For 19 crystals of space group P4/mmm, bulk modulus and density of states near the Fermi level were computed using PBE in CP2K, and the results are collected below. Unlike the other columns, the mean atomic mass needs no calculation, only the formula.

```
crystal,bulk modulus (GPa),DOS within 0.2 eV of the Fermi level (states/eV per atom),mean atomic mass (u)
GaNi3Hg2,126.3,0.56,107.83
NbSeF2,91.0,0.53,52.47
GaAlAs2,77.2,0.52,61.64
TiIrSi2,187.9,0.52,74.06
LaIn2Sn,50.8,0.49,121.81
TaMoC2,333.1,0.46,75.23
HfNbN2,287.4,0.45,74.85
MnPd,135.3,0.40,80.68
ZrHfN2,262.4,0.31,74.43
Al2CuRh,149.4,0.31,55.10
Al2CuRu,155.9,0.30,54.64
Al2CuIr,162.9,0.28,77.43
Ba2HfNbO6,160.8,0.25,64.21
CoNiSi4,162.4,0.20,38.33
Ru2SiGe,226.7,0.17,75.71
Hf2SiC,156.1,0.16,99.27
HfTiC2,248.0,0.14,62.59
Sc2InBiN4,155.0,0.12,58.72
YPbPS,70.5,0.05,89.78
```

The bulk modulus and the density of states near the Fermi level do not follow each other in any clear way here. Averaged over the 3 crystals that contain carbon, the bulk modulus is 245.7 GPa, against 153.9 GPa for the rest. Of all entries, TaMoC2 has the highest bulk modulus (333.1 GPa) and LaIn2Sn the lowest (50.8 GPa).